Here we turn to 9 crystals of space group Cm that contain nitrogen, whose transverse speed of sound and Young's modulus were calculated with PET-OMat-S. All calculations were made in UPET 0.3.1, and the table below sets out the results.

| crystal | transverse speed of sound (km/s) | Young's modulus (GPa) |
|---|---|---|
| Sc3AlIn2N6 | 4.445 | 279 |
| TaNb5CN2 | 3.310 | 262 |
| AlB3AsN3 | 4.683 | 193 |
| AlInB6N8 | 5.366 | 288 |
| Sc4GaInN6 | 3.659 | 161 |
| Al5Ga3As5N3 | 3.116 | 103 |
| Sc2Al2GaInN6 | 3.926 | 177 |
| AlB5P2N4 | 5.056 | 164 |
| Ga3InAsN3 | 2.923 | 131 |

The Young's modulus spans a range from 103 GPa for Al5Ga3As5N3 up to 288 GPa for AlInB6N8. A higher Young's modulus mostly goes together with a higher transverse speed of sound in this table, although some crystals depart from this. The tendency does not hold for TaNb5CN2 and AlB5P2N4. Here the crystal with the higher Young's modulus, TaNb5CN2 (262 GPa against 164 GPa), has the lower transverse speed of sound: 3.310 km/s against 5.056 km/s. Averaged over the 4 crystals that contain gallium, the Young's modulus comes to 143 GPa, compared with 237 GPa for the rest.